This table gathers calculated effective electron masses for 9 crystals that contain aluminium. The calculations were done in CP2K with LDA. Before these calculations, the structures were relaxed with a different method, r2SCAN+D3(BJ). We list the mean atomic mass for reference. It is worked out from the formula, not from the calculations.

```
crystal             mean atomic mass (u)  electron mass (mₑ)
Al3B5N8 (P-6m2)                       15                1.07
AlB5N6 (P-62m)                        14                0.95
Al4B4PN7 (Pmm2)                       18                0.65
AlB6N7 (Fmm2)                         14                0.53
Al4Se3S (P3m1)                        47                0.47
Al2Ge4O11 (P-1)                       31                0.43
AlGa2BP4 (Pmm2)                       38                0.35
AlGa2BN4 (Pmm2)                       29                0.31
Al2Ga6TeSe7 (P3m1)                    72                0.12
```

On the whole, the mean atomic mass goes down as the effective electron mass goes up: where the effective electron mass is larger, the mean atomic mass tends to be lower. Al4Se3S and AlGa2BN4 go against this. Although Al4Se3S has the larger effective electron mass of the two, 0.47 mₑ against 0.31 mₑ, its mean atomic mass is higher, 47 u against 29 u. Of the crystals in the table, Al3B5N8 has the largest effective electron mass, at 1.07 mₑ, and Al2Ga6TeSe7 has the smallest effective electron mass, at 0.12 mₑ. Taking only the 3 crystals that contain gallium, we get a mean effective electron mass of 0.26 mₑ. The other crystals give 0.68 mₑ.